### Calculated volume per atom, density and formation energy of crystals that contain silicon

The table lists 12 crystals that contain silicon with their volume per atom, density and formation energy. All values were calculated with SevenNet-0 in SevenNet 0.13.0.

```
crystal	volume per atom (Å³)	density (g/cm³)	formation energy (eV/atom)
CrSi (P2_13)	12.129	5.482	-0.3973
ZnSiBi2 (I-42d)	31.496	6.741	0.3109
CuSi2SnO6 (C2/c)	13.241	4.194	-2.0092
Pd6Si2Ge (P-62c)	14.926	9.485	-0.6349
TiTaSiGe (Pm)	15.729	8.697	-0.5733
SiGe3 (P-4m2)	22.684	4.502	-0.0095
NiPt5Si5Ge (Pm)	14.723	11.722	-0.5154
SiGe (Imm2)	22.041	3.794	-0.0131
ZrSi2N4 (I-42d)	10.813	4.463	-1.1177
SiSn (P3m1)	27.166	4.487	0.1764
MgAg2SiS4 (I-4)	22.268	3.695	-0.6501
La2AuSi3Ge3 (Amm2)	21.913	6.542	-0.4299
```

Knowing the formation energy of a crystal here gives no clear hint about its density. The highest density in the table belongs to NiPt5Si5Ge, at 11.722 g/cm³. The lowest belongs to MgAg2SiS4, at 3.695 g/cm³.